Calculated maximum shift of a host atom, outward shift of the neighbours, defect formation energy and density of states near the Fermi level of point defects in crystals that contain palladium

The following data cover 7 point defects in crystals that contain palladium. Their maximum shift of a host atom, outward shift of the neighbours, defect formation energy and density of states near the Fermi level were calculated with LDA, using the unnamed code.

```
crystal,crystal structure,defect,max. shift of a host atom (Å),mean outward shift of neighbours (Å),defect formation energy (eV),DOS within 0.4 eV of the Fermi level (states/eV per atom)
Pd2Si,P-62m,"Pd-on-Si antisite (site 2 of 2), cell of 27 atoms",0.281,0.116,1.92,0.389
CoPd2RuSi8,P2/m,"Si-on-Pd antisite (site 1 of 2), cell of 24 atoms",0.056,0.035,2.04,0.323
Cu3Au4PdSn4,C2/m,"Pd-on-Cu antisite (site 1 of 3), cell of 36 atoms",0.167,0.030,-0.72,0.336
PdPtSiGe,Pm,"Ge vacancy (next to 4 Pd, 2 Pt and 2 Si), cell of 31 atoms",0.092,-0.019,1.15,0.252
CoPdTe4,P2/m,"Te vacancy (next to 2 Co and 1 Pd), −1.6% biaxial strain in the (001) plane, cell of 23 atoms",0.110,0.087,1.97,0.511
Co3PdSi8,Cmmm,"Si vacancy (next to 4 Co and 6 Si), cell of 23 atoms",0.149,-0.008,2.75,0.376
NiPdSi,P-62m,"Ni-on-Pd antisite, cell of 27 atoms",0.112,-0.052,0.41,0.239
```

On the whole, a higher density of states near the Fermi level goes with a larger outward shift of the neighbours. The Si vacancy in Co3PdSi8 is an exception: its density of states near the Fermi level is higher than that of the Si-on-Pd antisite in CoPd2RuSi8 (0.376 states/eV per atom against 0.323 states/eV per atom), yet its outward shift of the neighbours is smaller (-0.008 Å against 0.035 Å).

The defects are neutral, and their energies are for atoms exchanged with the pure elements.